**Calculated Fermi velocities for crystals of space group P-3m1**

VASP was used to calculate Fermi velocities at the r2SCAN+rVV10 level for 17 crystals of space group P-3m1, and the table reports the values obtained. The geometries are those obtained from an earlier relaxation with PBE. The mean atomic mass follows from the chemical formula and is therefore not an output of the calculations.

```json
[
  {"crystal": "TiSn", "mean atomic mass (u)": 83.3, "mean Fermi velocity (×10⁵ m/s)": 3.08},
  {"crystal": "ZrMoN2", "mean atomic mass (u)": 53.8, "mean Fermi velocity (×10⁵ m/s)": 3.68},
  {"crystal": "TiMoN2", "mean atomic mass (u)": 43.0, "mean Fermi velocity (×10⁵ m/s)": 3.70},
  {"crystal": "HfMoN2", "mean atomic mass (u)": 75.6, "mean Fermi velocity (×10⁵ m/s)": 3.78},
  {"crystal": "CrAuSe2", "mean atomic mass (u)": 101.7, "mean Fermi velocity (×10⁵ m/s)": 4.12},
  {"crystal": "Ti2CN", "mean atomic mass (u)": 30.4, "mean Fermi velocity (×10⁵ m/s)": 4.18},
  {"crystal": "SiSn", "mean atomic mass (u)": 73.4, "mean Fermi velocity (×10⁵ m/s)": 4.36},
  {"crystal": "TaSn", "mean atomic mass (u)": 149.8, "mean Fermi velocity (×10⁵ m/s)": 4.97},
  {"crystal": "CrAuTe2", "mean atomic mass (u)": 126.0, "mean Fermi velocity (×10⁵ m/s)": 5.38},
  {"crystal": "MnCrSb2", "mean atomic mass (u)": 87.6, "mean Fermi velocity (×10⁵ m/s)": 5.71},
  {"crystal": "MnCrBi2", "mean atomic mass (u)": 131.2, "mean Fermi velocity (×10⁵ m/s)": 7.14},
  {"crystal": "NiAuSn2", "mean atomic mass (u)": 123.3, "mean Fermi velocity (×10⁵ m/s)": 7.58},
  {"crystal": "NiAgSn2", "mean atomic mass (u)": 101.0, "mean Fermi velocity (×10⁵ m/s)": 7.99},
  {"crystal": "NiPtSn2", "mean atomic mass (u)": 122.8, "mean Fermi velocity (×10⁵ m/s)": 8.49},
  {"crystal": "NiCuSn2", "mean atomic mass (u)": 89.9, "mean Fermi velocity (×10⁵ m/s)": 8.85},
  {"crystal": "InAuSn2", "mean atomic mass (u)": 137.3, "mean Fermi velocity (×10⁵ m/s)": 9.79},
  {"crystal": "AuPdSn2", "mean atomic mass (u)": 135.2, "mean Fermi velocity (×10⁵ m/s)": 10.35}
]
```

Of all entries, AuPdSn2 has the highest Fermi velocity, 10.35 ×10⁵ m/s, and TiSn the lowest, 3.08 ×10⁵ m/s. On the whole, mean atomic mass follows Fermi velocity. Entries with a higher Fermi velocity mostly show a higher mean atomic mass.

Compare NiCuSn2 (Fermi velocity 8.85 ×10⁵ m/s, mean atomic mass 89.9 u) with TaSn (Fermi velocity 4.97 ×10⁵ m/s, mean atomic mass 149.8 u). Here the crystal with the higher Fermi velocity has the lower mean atomic mass. For NiCuSn2 8.85 ×10⁵ m/s, NiAgSn2 7.99 ×10⁵ m/s, NiAuSn2 7.58 ×10⁵ m/s, which differ only in one element taken from successive periods of the same group, each step down the group lowers the Fermi velocity. The Fermi velocity is almost equal for CrAuSe2 (4.12 ×10⁵ m/s) and Ti2CN (4.18 ×10⁵ m/s). The mean atomic mass, however, differs clearly: 101.7 u against 30.4 u.